**Computed minimum optical phonon frequency, band gap, electronic permittivity and maximum zone-centre phonon frequency without LO shift in a set of crystals that contain fluorine**

The table below lists minimum optical phonon frequency, band gap, electronic permittivity and maximum zone-centre phonon frequency without LO shift for 7 crystals that contain fluorine, calculated with PBE+D3(BJ) in VASP.

<table>
<tr><th>crystal</th><th>min. optical phonon at Γ (cm⁻¹)</th><th>band gap (eV)</th><th>electronic relative permittivity</th><th>max. phonon at Γ, no LO shift (cm⁻¹)</th></tr>
<tr><td>SbOF (Pna2_1)</td><td>48.79</td><td>3.440</td><td>3.81</td><td>672.19</td></tr>
<tr><td>BiF5 (I4/m)</td><td>96.76</td><td>1.924</td><td>2.68</td><td>559.49</td></tr>
<tr><td>SnF4 (I4/mmm)</td><td>133.32</td><td>3.099</td><td>2.45</td><td>644.62</td></tr>
<tr><td>NbF5 (I4/m)</td><td>-122.47</td><td>4.439</td><td>2.42</td><td>678.87</td></tr>
<tr><td>RbCdF3 (cubic perovskite)</td><td>62.32</td><td>3.156</td><td>2.40</td><td>403.76</td></tr>
<tr><td>TaF5 (I4/m)</td><td>-82.54</td><td>5.004</td><td>2.34</td><td>696.71</td></tr>
<tr><td>AsF5 (I4/m)</td><td>-110.81</td><td>3.683</td><td>2.16</td><td>733.14</td></tr>
</table>

A higher minimum optical phonon frequency mostly goes together with a smaller band gap in this table. One departure from this concerns SnF4 and BiF5. Although the minimum optical phonon frequency of SnF4 is higher, at 133.32 cm⁻¹ against 96.76 cm⁻¹, its band gap is larger, at 3.099 eV against 1.924 eV. Among these crystals the band gap is largest for TaF5 (5.004 eV) and smallest for BiF5 (1.924 eV). In the table below, a negative phonon frequency denotes an imaginary frequency. Such a value indicates that the structure is not stable in this form.